**Bulk modulus and band gap for a set of crystals of four elements**

Here are 6 crystals of four elements with their bulk modulus and band gap, all calculated with rVV10 in Quantum ESPRESSO 7.5.

| crystal | structure | bulk modulus (GPa) | band gap (eV) |
|---|---|---|---|
| CaCdPF | P4/nmm | 59.47 | 1.079 |
| CdPbPF | P4/nmm | 55.68 | 0.630 |
| BaAlSiH | P3m1 | 49.91 | 0.773 |
| WMoTe2Se2 | P-6m2 | 47.70 | 0.628 |
| Al4TeSeS2 | P3m1 | 32.26 | 0.702 |
| In4TeSeS2 | P3m1 | 29.66 | 0.000 |

The bulk modulus ranges from 29.66 GPa for In4TeSeS2 up to 59.47 GPa for CaCdPF. On the whole, the band gap rises with the bulk modulus: where the bulk modulus is higher, the band gap tends to be larger too.

Against this tendency, CdPbPF has a higher bulk modulus than BaAlSiH (55.68 GPa against 49.91 GPa) and yet a smaller band gap (0.630 eV against 0.773 eV). The crystals that contain selenium (3 of them) have a mean bulk modulus of 36.54 GPa, the others one of 55.02 GPa.